### Table of crystals of space group Cm that contain nitrogen with volume per atom and effective electron mass

The following table holds calculated volume per atom and effective electron mass for 17 crystals of space group Cm that contain nitrogen. The unnamed code was used with r2SCAN for all of them.

```
crystal,volume per atom (Å³),electron mass (mₑ)
Ag3TeC3S2N3,24.73,0.52
GaIn3N4,14.47,0.05
Sc2AlIn3N6,14.23,0.21
ScAlIn2N4,13.87,0.22
Y2ScInN4,13.38,0.39
CuCNO,13.27,1.33
AlGa3PN3,13.11,0.19
InAlN2,12.82,0.19
Y2ScGaN4,12.81,0.35
Y2ScAlN4,12.55,0.32
YInB2N4,12.42,0.46
AlGaInN3,12.27,0.18
Sc2GaIn2N5,11.51,0.22
ScAl3Ga2N6,11.36,0.29
SiGe3Sn2N8,10.73,0.19
GaAl3N4,10.65,0.28
B6PN5,6.82,0.44
```

The effective electron mass does not tell us much about the volume per atom here. No crystal in the table has an effective electron mass above that of CuCNO, which is 1.33 mₑ. No crystal has one below that of GaIn3N4, which is 0.05 mₑ.